The table below lists the Debye temperature and maximum zone-centre phonon frequency without LO shift of 10 crystals that contain cobalt, calculated with MACE-MPA-0 in MACE. Not all of these crystals are necessarily obtainable in practice. Some exist only on paper, and calculations like these cannot settle the question.

| crystal | structure | elastic Debye temperature (K) | max. phonon at Γ, no LO shift (cm⁻¹) |
|---|---|---|---|
| CoNiSn8 | C222 | 203 | 182.23 |
| TaCoRe | P3m1 | 263 | 160.89 |
| MnCoPdPt | Pmm2 | 349 | 199.08 |
| Fe4Co3Pt | Cmmm | 404 | 266.57 |
| CoCu | NiAs type | 418 | 247.66 |
| Co2Cu | P-6m2 | 420 | 248.84 |
| FeCo2Ni4Pt | P4mm | 438 | 236.85 |
| Al2CoNi | P2/m | 459 | 348.38 |
| MnFe2Co2Ni7 | P-4m2 | 506 | 261.42 |
| Al6CoRh3Ru2 | Pmmm | 563 | 357.44 |

On the whole, the maximum zone-centre phonon frequency without LO shift is higher where the Debye temperature is higher. The trend does not hold everywhere. Compare FeCo2Ni4Pt and Fe4Co3Pt, with a Debye temperature of 438 K and 404 K respectively. Although FeCo2Ni4Pt has the higher Debye temperature, its maximum zone-centre phonon frequency without LO shift of 236.85 cm⁻¹ is lower than the 266.57 cm⁻¹ found for Fe4Co3Pt. At the top of the range for maximum zone-centre phonon frequency without LO shift is Al6CoRh3Ru2, with 357.44 cm⁻¹. At the bottom is TaCoRe, with 160.89 cm⁻¹.